### Minimum direct gaps across a set of crystals that contain tellurium

We calculated the minimum direct gaps of 9 crystals that contain tellurium with PBE+D3, running the calculations in Quantum ESPRESSO. The table gathers the results. The structures used here were relaxed beforehand with PBE, another method. Unlike the other values, the mean atomic mass is simply worked out from the formula of each crystal.

| crystal | minimum direct gap (eV) | mean atomic mass (u) |
|---|---|---|
| CdTe (zinc blende) | 0.58 | 120.00 |
| CdTe (wurtzite) | 0.60 | 120.00 |
| KSrLaTeO6 (F-43m) | 2.21 | 48.92 |
| K2Te (antifluorite) | 2.18 | 68.60 |
| ZnCdTeSe (R3m) | 0.62 | 96.09 |
| Zn4HgTeSe4 (Imm2) | 0.35 | 90.56 |
| ZnPbTeSe (R3m) | 1.44 | 119.79 |
| MgCdTe2 (P-4m2) | 1.37 | 97.98 |
| Mg4Te3Se (Cm) | 2.01 | 69.87 |

Start by finding the ends of the range. KSrLaTeO6 has the largest minimum direct gap in the table, 2.21 eV, and Zn4HgTeSe4 has the smallest minimum direct gap, 0.35 eV. There is a tendency here, though not a strict law. A higher mean atomic mass generally goes with a smaller minimum direct gap. ZnPbTeSe and Zn4HgTeSe4 run against this tendency. ZnPbTeSe has the higher mean atomic mass of the two (119.79 u and 90.56 u), while its minimum direct gap is larger (1.44 eV and 0.35 eV). Group the crystals by whether they contain cadmium. The 4 that do have a mean minimum direct gap of 0.79 eV, the others one of 1.64 eV.

We cannot tell from these calculations whether all of the crystals can be made. Some of them exist only on paper.